# Crystals that contain manganese: calculated maximum atomic spin moment and band gap on the k-point mesh

Consider the 8 crystals that contain manganese in the table below, whose maximum atomic spin moment and band gap on the k-point mesh have been obtained from r2SCAN calculations run in VASP. The calculations were done on structures relaxed beforehand with a separate method, PBE+U. Gaps under 0.1 eV are given as zero.

| crystal | structure | max. spin moment of an atom (μB) | gap on the k-point mesh (eV) |
|---|---|---|---|
| La3MnPbO8 | Cmcm | 1.7 | 1.55 |
| Cs2Mn3O4 | C2/c | 4.4 | 1.54 |
| K4MnSi2O7 | P-1 | 4.5 | 1.19 |
| K3YMn2O6 | Pnnm | 3.5 | 0.93 |
| Ba3MnIrO6 | R-3c | 4.3 | 0.13 |
| MnCrCd2O5 | Ima2 | 4.0 | 0.00 |
| Mn2InO4 | spinel | 4.2 | 0.00 |
| MnCr2SbO6 | R3 | 4.5 | 0.00 |

The band gap on the k-point mesh does not follow the maximum atomic spin moment in any obvious way here.